Calculated elastic constant C12 and shear modulus of crystals that contain sulfur

Each of the 10 crystals that contain sulfur in the table was calculated with PBE+D3(BJ) in GPAW 26.7.0, and the columns give the resulting elastic constant C12 and shear modulus.

| crystal | C12 (GPa) | shear modulus (GPa) |
|---|---|---|
| In2SeS (P3m1) | 25 | 16 |
| Hf2SeS3 (P3m1) | 26 | 28 |
| Al2SeS (P3m1) | 28 | 20 |
| Ga2SeS (P3m1) | 28 | 20 |
| SnS2 (Fd-3m) | 30 | 29 |
| GaS (R-3m) | 30 | 21 |
| TaS2 (CdI2 type) | 31 | 41 |
| TiSn2SeS5 (P3m1) | 32 | 25 |
| WMoTe2S2 (P-6m2) | 54 | 42 |
| WS2 (R3m) | 55 | 49 |

Crystals with a higher elastic constant C12 mostly have a higher shear modulus as well, though not without exception. Against this tendency, GaS combines a higher elastic constant C12 than Hf2SeS3 (30 GPa against 26 GPa) with a shear modulus that is lower (21 GPa against 28 GPa).